This table holds calculated effective hole mass and band gap for 7 sheets that contain sulfur. The method is LDA, the program CP2K 2026.2. All structures had first been relaxed, using PBE+D3(BJ).

| crystal | form | hole mass (mₑ) | band gap (eV) |
|---|---|---|---|
| GaIn5Se5S | 2 layers | 2.3 | 0.98 |
| Mo2SeS3 | 2 layers | 1.1 | 1.15 |
| MoS2 | 4 layers | 0.7 | 0.85 |
| InBi2SbTe4S2 | single layer | 0.6 | 0.70 |
| ZnGa2S4 | single layer | 0.6 | 0.94 |
| ZrSn2S6 | 2 layers | 0.3 | 0.69 |
| Zr2Se3S3 | single layer | 0.2 | 0.35 |

As a rule, where the effective hole mass is larger, the band gap is larger too. Compare GaIn5Se5S with Mo2SeS3: effective hole mass 2.3 mₑ against 1.1 mₑ, band gap 0.98 eV against 1.15 eV. The effective hole mass of GaIn5Se5S is larger, and still its band gap is smaller. Mo2SeS3 has the largest band gap, 1.15 eV, and Zr2Se3S3 the smallest, 0.35 eV.